Below are change in volume per atom and maximum gap near the Fermi level of 11 point defects in crystals that contain sulfur. They come from PBEsol calculations run in the unnamed code.

| crystal | crystal structure | defect | change in volume (%) | max. gap near the Fermi level (eV) |
|---|---|---|---|---|
| Cs4Au6S5 | P31m | 25% Ba | -5.3 | 2.12 |
| ZnS | wurtzite | B-doped, cell of 36 atoms | -2.0 | 2.11 |
| Ag3SO4F | P-43m | Na-doped, cell of 36 atoms | -0.5 | 0.70 |
| MgIn2S4 | spinel | Ag-doped, cell of 28 atoms | -0.2 | 1.54 |
| Cu2S | P4_32_12 | 25% P | 0.2 | 0.30 |
| PtS | P4_2/mmc | 2.78% As, −0.75% biaxial strain in the (001) plane | 0.4 | 0.49 |
| CoSbS | P2_13 | Cl-doped, cell of 48 atoms | 0.5 | 0.49 |
| CdS | wurtzite | Se-doped, cell of 36 atoms | 0.7 | 1.05 |
| Na2SO4 | Fddd | N-doped, cell of 28 atoms | 1.1 | 3.67 |
| AgGaS2 | I-42d | 10% In | 1.3 | 0.85 |
| AlAg2BS4 | I-4 | In-doped, cell of 40 atoms | 4.0 | 1.78 |

The maximum gap near the Fermi level ranges from 0.30 eV for Cu2S with 25% P to 3.67 eV for N-doped Na2SO4. Between the change in volume per atom and the maximum gap near the Fermi level, this table shows no clear connection.